The density and volume per atom given here for 11 crystals of two elements are calculated values, obtained with EAM in LAMMPS. The mean atomic mass listed in the table is obtained from the formula alone.

```
crystal    structure  density (g/cm³)  volume per atom (Å³)  mean atomic mass (u)
ZrPd5          F-43m           10.427                 16.54                 103.9
Fe3Pd          P-3m1            8.897                 12.78                  68.5
FeCo            Imma            8.390                 11.36                  57.4
Co3Pd           R-3m            9.574                 12.28                  70.8
Fe2Ni    cubic Laves            8.534                 11.05                  56.8
Pd3Pt2          C2/m           16.025                 14.70                 141.9
Cu2Pt           Immm           14.749                 12.09                 107.4
Fe4Pd3          R-3m            9.752                 13.20                  77.5
Pd2Pt           Cmcm           15.410                 14.65                 136.0
Ni3Pd2          R-3m           10.106                 12.78                  77.8
Fe7Pd           Cmmm            8.524                 12.11                  62.2
```

As a rule, crystals whose mean atomic mass is higher also have a higher density. One departure is seen for FeCo, whose mean atomic mass of 57.4 u is higher than the 56.8 u of Fe2Ni, while its density of 8.390 g/cm³ is lower than the 8.534 g/cm³ of Fe2Ni. In terms of mean atomic mass (in u) and volume per atom (in Å³), the density in g/cm³ is given by 1.6605 times the ratio of the two.